Data brief: minimum direct gaps of crystals of space group Pm

The minimum direct gaps of 9 crystals of space group Pm were computed at the HSE06 level with PySCF 2.15.1. The table below gives the results. Before these calculations, the structures were relaxed with r2SCAN. The mean atomic mass column followed directly from each formula and was not calculated.

```
crystal     mean atomic mass (u)  minimum direct gap (eV)
Sn4Te2SeS                  105.1                    1.273
Cd4Te2SeS                  102.0                    0.706
Ga2In2AsP3                  67.1                    0.907
GaIn3N4                     58.8                    0.876
ScIn3N4                     55.7                    1.547
AlIn3N4                     53.4                    1.317
AlIn2BN4                    40.4                    1.983
AlGa2BN4                    29.2                    4.184
Sc2AlBN4                    23.0                    3.278
```

Across the table, the minimum direct gap ranged from 0.706 eV for Cd4Te2SeS to 4.184 eV for AlGa2BN4. The mean atomic mass mostly fell as the minimum direct gap rose across the table. Sn4Te2SeS and GaIn3N4 went against this tendency. Sn4Te2SeS had the larger minimum direct gap (1.273 eV against 0.876 eV), yet its mean atomic mass (105.1 u) was higher than that of GaIn3N4 (58.8 u). Averaged over the 3 crystals that contain boron, the minimum direct gap was 3.148 eV, against 1.104 eV for the rest.